### Germanium-doped crystals: calculated maximum gap near the Fermi level and substitution energy

Here we look at 15 germanium-doped crystals. Their maximum gap near the Fermi level and substitution energy, given in the table, come from calculations with PBE carried out in SIESTA.

```
crystal     crystal structure                                                                defect  max. gap near the Fermi level (eV)  substitution energy (eV)
ZnSiN2                   P3m1                                            Ge-doped, cell of 36 atoms                               0.750                     4.177
Si2PbC3                  Imm2                                            Ge-doped, cell of 30 atoms                               0.755                     1.368
BPS4                      I-4                                            Ge-doped, cell of 30 atoms                               1.410                     1.685
AlGaInN3                   Cm                                            Ge-doped, cell of 36 atoms                               1.391                     0.171
Al2AsP                   P3m1  Ge-doped, +1.2% biaxial strain in the (0001) plane, cell of 36 atoms                               1.649                     2.254
K2BiSbO6                   R3                                            Ge-doped, cell of 40 atoms                               1.292                     1.327
V3Sb3N8                    R3                                            Ge-doped, cell of 28 atoms                               1.003                     1.950
Cu3BiS3            P2_12_12_1                                            Ge-doped, cell of 28 atoms                               0.770                     0.180
GaIn3O6                    R3                                            Ge-doped, cell of 40 atoms                               0.853                     1.143
Si4SnC5                   R3m                                            Ge-doped, cell of 40 atoms                               1.052                     1.309
Si3N4                  P6_3/m                                            Ge-doped, cell of 28 atoms                               3.899                     2.749
Al3As2P                  Imm2                                            Ge-doped, cell of 30 atoms                               1.266                     2.025
ZrHfSi2O8                 I-4                                            Ge-doped, cell of 24 atoms                               4.119                     3.405
SnSiO4                 C222_1                                            Ge-doped, cell of 24 atoms                               3.098                    -0.731
AlGa2SbAs2                 Cm                                            Ge-doped, cell of 36 atoms                               0.360                     0.572
```

No clear connection between the maximum gap near the Fermi level and the substitution energy can be read from these values. A similar maximum gap near the Fermi level does not guarantee a similar substitution energy. For Ge-doped ZnSiN2 and Ge-doped Si2PbC3 the maximum gap near the Fermi level is 0.750 eV and 0.755 eV, but the substitution energy is 4.177 eV and 1.368 eV. The maximum gap near the Fermi level ranges from 0.360 eV for Ge-doped AlGa2SbAs2 up to 4.119 eV for Ge-doped ZrHfSi2O8. For the 6 crystals that contain silicon, the maximum gap near the Fermi level averages 2.279 eV, whereas the remaining crystals have a mean of 1.110 eV.

Each defect is neutral, and its energy is calculated for atoms exchanged with the pure elements.